Calculated density of states near the Fermi level and mean nearest-neighbour distance of crystals that contain nitrogen

Calculations with PBE+D3(BJ), run in GPAW, supplied the density of states near the Fermi level and mean nearest-neighbour distance of the 17 crystals that contain nitrogen collected in the table below. The mean atomic mass listed in the table is not a result of the calculations. It follows directly from the chemical formula.

| crystal | DOS within 0.2 eV of the Fermi level (states/eV per atom) | mean nearest-neighbour distance (Å) | mean atomic mass (u) |
|---|---|---|---|
| BeSiN2 (P-6m2) | 0.10 | 1.69 | 16 |
| FeB3N4 (P-6m2) | 0.18 | 1.55 | 18 |
| Al2AsN (P4/mmm) | 0.18 | 2.36 | 36 |
| Al4As2PN (Pmm2) | 0.20 | 2.13 | 38 |
| GaInAsN (Pmm2) | 0.22 | 2.20 | 68 |
| B2SbN (Cmm2) | 0.23 | 1.63 | 39 |
| Zn2N (R-3m) | 0.27 | 2.12 | 48 |
| Sr2N (R-3m) | 0.34 | 2.60 | 63 |
| AlPN2 (P-6m2) | 0.38 | 1.82 | 21 |
| WMoI2N2 (P-6m2) | 0.43 | 2.45 | 94 |
| CdSiN2 (P-6m2) | 0.47 | 1.95 | 42 |
| Li2PbPN (P4/mmm) | 0.47 | 2.23 | 53 |
| MoN (NiAs type) | 0.47 | 2.16 | 55 |
| MoN (WC type) | 0.54 | 2.17 | 55 |
| Mo2N (R-3m) | 0.57 | 2.13 | 69 |
| TaMoI2N2 (P-6m2) | 0.70 | 2.47 | 93 |
| WMoN2F2 (P-6m2) | 1.21 | 2.14 | 58 |

Broadly speaking, a higher density of states near the Fermi level goes hand in hand with a higher mean atomic mass in this table. Not every crystal follows suit. Although CdSiN2 exceeds GaInAsN in density of states near the Fermi level, with 0.47 states/eV per atom against 0.22 states/eV per atom, its mean atomic mass of 42 u is lower than that of GaInAsN, which is 68 u.

Another counterexample comes from WMoN2F2 and WMoI2N2. Although WMoN2F2 has a higher density of states near the Fermi level (1.21 states/eV per atom versus 0.43 states/eV per atom), its mean atomic mass is lower than that of WMoI2N2, at 58 u against 94 u. The density of states near the Fermi level spans a range from 0.10 states/eV per atom for BeSiN2 up to 1.21 states/eV per atom for WMoN2F2. The 6 crystals in the table that contain molybdenum have a mean density of states near the Fermi level of 0.65 states/eV per atom, compared with 0.28 states/eV per atom for the rest.